Computed volume per atom, lattice parameter c, maximum atomic spin moment and formation energy of selected crystals of space group R3 that contain fluorine

We report calculated volume per atom, lattice parameter c, maximum atomic spin moment and formation energy for 8 crystals of space group R3 that contain fluorine. Calculations used PBE+U in VASP.

| crystal | volume per atom (Å³) | c (Å) | max. spin moment of an atom (μB) | formation energy (eV/atom) |
|---|---|---|---|---|
| VMn3O4F3 | 21.1 | 3.71 | 4.61 | -2.45 |
| VPb3O4F3 | 20.9 | 4.83 | 0.00 | -2.28 |
| Fe3AsO4F3 | 17.5 | 3.76 | 3.75 | -1.95 |
| VPt3O4F3 | 16.7 | 5.31 | 0.00 | -1.27 |
| Co3AsO4F3 | 16.5 | 3.65 | 2.73 | -1.78 |
| Fe3NO4F3 | 16.5 | 4.04 | 3.75 | -1.51 |
| Ni3AsO4F3 | 15.0 | 3.83 | 1.82 | -1.67 |
| Ni3PO4F3 | 14.8 | 4.23 | 1.81 | -2.01 |

In most cases the lattice parameter c is smaller where the maximum atomic spin moment is larger. For Fe3AsO4F3 and Co3AsO4F3 the trend does not hold: Fe3AsO4F3 has the larger maximum atomic spin moment (3.75 μB, 2.73 μB for Co3AsO4F3), and its lattice parameter c of 3.76 Å is larger than the 3.65 Å of Co3AsO4F3. Mean lattice parameter c: 4.62 Å for the 3 crystals that contain vanadium, 3.90 Å for the rest. The largest lattice parameter c is found for VPt3O4F3, the smallest lattice parameter c for Co3AsO4F3.